Crystals of two elements: calculated degree of spin polarisation near the Fermi level, net spin moment per atom and density of states near the Fermi level

We calculated the degree of spin polarisation near the Fermi level, net spin moment per atom and density of states near the Fermi level for 6 crystals of two elements and collected the results in the table below. The method was RPBE, and the program was Quantum ESPRESSO 7.5. We did not relax the structures in this step. They had already been relaxed with PBEsol.

```
crystal    structure  degree of spin polarisation (%)  net moment per atom (μB)  DOS within 0.2 eV of the Fermi level (states/eV per atom)
Fe3Si          Fm-3m                               16                      1.27                                                      0.677
YCo5          P6/mmm                               78                      1.18                                                      1.488
GaFe3          Fm-3m                               45                      1.55                                                      0.866
Fe3Pb          Fm-3m                               50                      1.73                                                      0.878
CoSi            Pmmn                               10                      0.18                                                      0.662
ZrFe2    cubic Laves                               16                      1.00                                                      0.744
```

Of all the crystals, YCo5 had the highest density of states near the Fermi level (1.488 states/eV per atom), while CoSi had the lowest (0.662 states/eV per atom). The degree of spin polarisation near the Fermi level and the density of states near the Fermi level tended to move together. Crystals whose degree of spin polarisation near the Fermi level was higher mostly had a density of states near the Fermi level that was higher.